## Computed density, formation energy and mean nearest-neighbour distance of crystals that contain gallium

The table lists the density, formation energy and mean nearest-neighbour distance of 7 crystals that contain gallium, calculated with PET-OMat-S in UPET. The mean atomic mass follows from the formula alone and does not depend on the calculations.

| crystal | density (g/cm³) | formation energy (eV/atom) | mean atomic mass (u) | mean nearest-neighbour distance (Å) |
|---|---|---|---|---|
| Ga2SbAs (Pmc2_1) | 5.2 | -0.21 | 84 | 2.5457 |
| Al3Ga2InAsP5 (Cm) | 3.5 | -0.45 | 47 | 2.4069 |
| GaIn3Te2Se2 (F222) | 5.6 | -0.33 | 103 | 2.9109 |
| CaZrGa2Pb2 (Amm2) | 7.5 | -0.23 | 114 | 2.9547 |
| Ga2TeSe2 (P1) | 4.9 | -0.49 | 85 | 2.4643 |
| AlGa3SbAs3 (Pmm2) | 4.8 | -0.30 | 73 | 2.5141 |
| AlGaBiP (Pmm2) | 5.3 | -0.12 | 84 | 2.5226 |

A higher density is, in most cases, accompanied by a larger mean nearest-neighbour distance. The trend does not hold for Ga2TeSe2 and AlGa3SbAs3. Although the density of Ga2TeSe2 is higher (4.9 g/cm³ compared with 4.8 g/cm³), its mean nearest-neighbour distance is smaller, at 2.4643 Å against 2.5141 Å. Of the crystals in the table, CaZrGa2Pb2 has the highest density (7.5 g/cm³) and Al3Ga2InAsP5 the lowest density (3.5 g/cm³).